# Table of densities of states near the Fermi level for crystals that contain sulfur

Below are 12 crystals that contain sulfur with their densities of states near the Fermi level. The values come from PBEsol calculations run in Elk. The crystal structures were relaxed beforehand with PBE+D3(BJ). The mean atomic mass is taken from the formula of each crystal. It is not a result of the calculations.

| crystal | mean atomic mass (u) | DOS within 0.2 eV of the Fermi level (states/eV per atom) |
|---|---|---|
| NbS2 (CdI2 type) | 52.3 | 0.539 |
| Sn2TeS3 (P3m1) | 76.9 | 0.250 |
| RuS2 (CdI2 type) | 55.1 | 1.258 |
| TaS2 (P6_3/mmc) | 81.7 | 0.743 |
| Hf2TeS3 (P3m1) | 96.8 | 0.221 |
| TaS2 (CdI2 type) | 81.7 | 0.462 |
| ReTeS (P6_3mc) | 115.3 | 0.768 |
| Re2Se3S (P3m1) | 106.9 | 0.703 |
| SnSeS (P6_3mc) | 76.6 | 0.389 |
| TaWS4 (P-6m2) | 82.2 | 0.387 |
| NbSeS (R3m) | 68.0 | 0.884 |
| Ga2SeS2 (P-3m1) | 56.5 | 0.385 |

No clear trend links the densities of states near the Fermi level to the mean atomic masses in these data.